Volume per atom, density and band gap in crystals of 5 elements

The table lists the volume per atom, density and band gap of 12 crystals of 5 elements, calculated with PBE+D3 in CP2K 2026.2.

\begin{tabular}{lrrrr}
\hline
crystal & structure & volume per atom (Å³) & density (g/cm³) & band gap (eV) \\
\hline
Al5GaAsPN4 & P3 & 13.855 & 3.7 & 0.588 \\
ZnCu2SnSe3S & Cm & 22.394 & 5.4 & 0.000 \\
AlGa2InBi2As2 & Pm & 29.271 & 6.0 & 0.000 \\
Ga2In2SbAs2P & C2 & 26.845 & 5.2 & 0.000 \\
BaSrLi2B6S12 & P1 & 21.295 & 2.4 & 2.826 \\
Al3InSb2AsP & Cm & 26.951 & 4.2 & 0.757 \\
Ca2Mg2As2IBr & Pmm2 & 34.852 & 2.9 & 1.132 \\
Bi4Sb4Te3Se3S6 & Pm & 28.140 & 6.3 & 0.286 \\
AlGaIn2AsP3 & Pmm2 & 23.858 & 4.3 & 0.869 \\
CsRbIn2BrCl5 & Imm2 & 33.961 & 3.4 & 1.139 \\
AlGa6InAs6P2 & Cm & 23.361 & 4.8 & 0.387 \\
AlGa2InSb2As2 & Pm & 27.860 & 5.0 & 0.000 \\
\hline
\end{tabular}

The 6 crystals that contain gallium have a mean band gap of 0.307 eV, the others one of 1.023 eV. In general, the density decreases as the band gap increases, though not in every case. The trend does not always hold. Bi4Sb4Te3Se3S6 has a larger band gap than Ga2In2SbAs2P (0.286 eV against 0.000 eV), yet its density is higher: 6.3 g/cm³ compared with 5.2 g/cm³.